We calculated the minimum direct gaps for 8 crystals that contain potassium and collected the results in the table below. The method was RPBE, and the program was SIESTA. The structures used here came from an earlier relaxation with PBEsol. The mean atomic mass in the table was not a result of the calculations. It followed directly from the chemical formula.

```
crystal            mean atomic mass (u)  minimum direct gap (eV)
KAg2SbTe4 (I-42m)                 110.9                      0.4
KPd2O3 (R-3m)                      50.0                      0.6
KLaO2 (P6_3/mmc)                   52.5                      1.4
KLaZrTiO6 (F-43m)                  41.3                      2.3
KLaHfTiO6 (F-43m)                  50.0                      2.4
KLaTiSnO6 (F-43m)                  44.1                      3.0
KBrO4 (I4_1/a)                     30.5                      3.2
K2GeF6 (P-3m1)                     29.4                      6.3
```

Next we compared the minimum direct gap with the mean atomic mass. Crystals with a larger minimum direct gap mostly had a lower mean atomic mass, though not in every case. The trend did not hold for every pair. KLaO2 had the larger minimum direct gap (1.4 eV against 0.6 eV), yet its mean atomic mass (52.5 u) was higher than that of KPd2O3 (50.0 u). The largest minimum direct gap in the table belonged to K2GeF6, with 6.3 eV, and the smallest to KAg2SbTe4, with 0.4 eV.